## Table of band gap and effective electron mass for crystals that contain oxygen

We consider 8 crystals that contain oxygen. Their band gap and effective electron mass were calculated with Quantum ESPRESSO 7.5 at the PBEsol level and are listed below. The crystal structures had been relaxed with PBE before these calculations. The column with the mean atomic mass requires no calculation, since it is determined by the formula alone.

| crystal | structure | mean atomic mass (u) | band gap (eV) | electron mass (mₑ) |
|---|---|---|---|---|
| Al2O3 | R-3c | 20.39 | 5.8 | 0.4 |
| SiO2 | P6_222 | 20.03 | 5.5 | 0.5 |
| AlNO4 | P3_121 | 17.50 | 5.3 | 0.6 |
| TiO2 | P4_2/nmc | 26.62 | 2.5 | 0.8 |
| BaSrTi2O6 | Pm | 41.67 | 2.2 | 0.8 |
| WO3 | Cmcm | 57.96 | 1.5 | 0.4 |
| SrTi2SnO6 | P4mm | 39.81 | 1.2 | 0.9 |
| SrSnO3 | cubic perovskite | 50.87 | 0.9 | 0.2 |

Al2O3 shows the largest band gap in the table (5.8 eV), while the smallest belongs to SrSnO3 (0.9 eV). As the mean atomic mass increases, the band gap mostly decreases.

Not every pair follows this pattern. For Al2O3 the mean atomic mass is 20.39 u and for AlNO4 it is 17.50 u, so Al2O3 has the higher mean atomic mass, yet the band gap of Al2O3, 5.8 eV, is larger than the 5.3 eV of AlNO4. Averaged over the 3 crystals that contain strontium, the band gap is 1.4 eV. For the remaining crystals the mean is 4.1 eV.